# Mean nearest-neighbour distance, work function, surface energy and density of states near the Fermi level computed for films with (110) faces

The table lists 7 films with (110) faces with their mean nearest-neighbour distance, work function, surface energy and density of states near the Fermi level. Every value comes from my r2SCAN calculations in the unnamed code.

| crystal | crystal structure | film | mean nearest-neighbour distance (Å) | work function (eV) | surface energy (J/m²) | DOS within 0.2 eV of the Fermi level (states/eV per atom) |
|---|---|---|---|---|---|---|
| Ta8Co(110) | I4/mmm | 6.8 Å | 2.7226 | 4.90 | 2.763 | 1.117 |
| Mo(110) | bcc | 11.1 Å | 2.6518 | 4.50 | 3.076 | 0.736 |
| Y2ZnPt(110) | P4/mmm | 5.0 Å | 2.8422 | 3.33 | 1.137 | 0.856 |
| BeNi(110) | CsCl type | 9.1 Å | 2.2186 | 5.20 | 2.541 | 0.398 |
| Al5Co4Ru(110) | P4/mmm | 8.1 Å | 2.4245 | 4.86 | 2.450 | 0.697 |
| Ra(110) | bcc | 17.9 Å | 4.5169 | 2.32 | 0.275 | 1.070 |
| Nb8Au(110) | I4/mmm | 13.7 Å | 2.7966 | 4.51 | 2.649 | 1.092 |

The density of states near the Fermi level ranges from 0.398 states/eV per atom for BeNi(110) up to 1.117 states/eV per atom for Ta8Co(110). I see a general trend: a larger mean nearest-neighbour distance usually comes with a higher density of states near the Fermi level. One case that goes against this is Y2ZnPt(110) and Ta8Co(110): Y2ZnPt(110) has the larger mean nearest-neighbour distance of the two (2.8422 Å against 2.7226 Å), yet its density of states near the Fermi level of 0.856 states/eV per atom is lower than the 1.117 states/eV per atom of Ta8Co(110).